A table of crystals that contain chlorine with their effective hole mass, effective electron mass and minimum direct gap

For 9 crystals that contain chlorine, the effective hole mass, effective electron mass and minimum direct gap given below were calculated with r2SCAN using VASP 6.6.1. The geometries come from an earlier relaxation with PBEsol. The mean atomic mass needs no calculation beyond the formula itself. Whether every crystal listed here can actually be made is not settled by these calculations, and some are purely hypothetical.

| crystal | structure | hole mass (mₑ) | mean atomic mass (u) | electron mass (mₑ) | minimum direct gap (eV) |
|---|---|---|---|---|---|
| LiClO3 | Pnma | 2.328 | 18 | 2.33 | 5.355 |
| K3Sb2Cl9 | P321 | 0.755 | 49 | 0.94 | 2.900 |
| Cs3Sb2Cl9 | P321 | 0.860 | 69 | 0.92 | 2.538 |
| Li5AgCl6 | P-3m1 | 3.617 | 30 | 0.81 | 4.151 |
| CoAgAsCl | R3m | 3.275 | 69 | 0.50 | 0.949 |
| Cs2Sn2Br3Cl3 | P4mm | 0.146 | 85 | 0.42 | 0.935 |
| KInBrCl | P4mm | 1.143 | 67 | 0.36 | 3.288 |
| LiTl2BiCl6 | P4/mmm | 0.211 | 84 | 0.21 | 1.908 |
| Cs2Ge2I3Cl3 | P-4m2 | 0.048 | 90 | 0.12 | 0.509 |

Of all entries, Li5AgCl6 has the largest effective hole mass (3.617 mₑ) and Cs2Ge2I3Cl3 has the smallest (0.048 mₑ). Crystals with a larger effective hole mass mostly have a lower mean atomic mass. CoAgAsCl and K3Sb2Cl9 go against this tendency: CoAgAsCl has the larger effective hole mass (3.275 mₑ against 0.755 mₑ), yet its mean atomic mass, 69 u, is higher than that of K3Sb2Cl9, 49 u.